Here the calculated density and lattice parameter a are shown for 8 crystals with the zinc-blende structure. The values come from PBEsol+U calculations carried out in Quantum ESPRESSO. The mean atomic mass in the table is not a result of the calculations. It follows directly from the chemical formula.

| crystal | mean atomic mass (u) | density (g/cm³) | a (Å) |
|---|---|---|---|
| CuI | 95 | 5.9 | 5.996 |
| HgS | 116 | 7.6 | 5.885 |
| CdS | 72 | 4.8 | 5.835 |
| MgS | 28 | 2.1 | 5.648 |
| ZnS | 49 | 4.2 | 5.380 |
| CdO | 64 | 6.6 | 5.066 |
| MgO | 20 | 2.8 | 4.574 |
| ZnO | 41 | 5.7 | 4.572 |

- In this table, a larger lattice parameter a mostly goes along with a higher mean atomic mass.
- This does not hold for MgS and CdO. Although MgS has the larger lattice parameter a of the two (5.648 Å against 5.066 Å), its mean atomic mass is lower, at 28 u against 64 u.
- The crystals HgS and CdS have nearly the same lattice parameter a, 5.885 Å and 5.835 Å, but clearly different values of the mean atomic mass, 116 u and 72 u.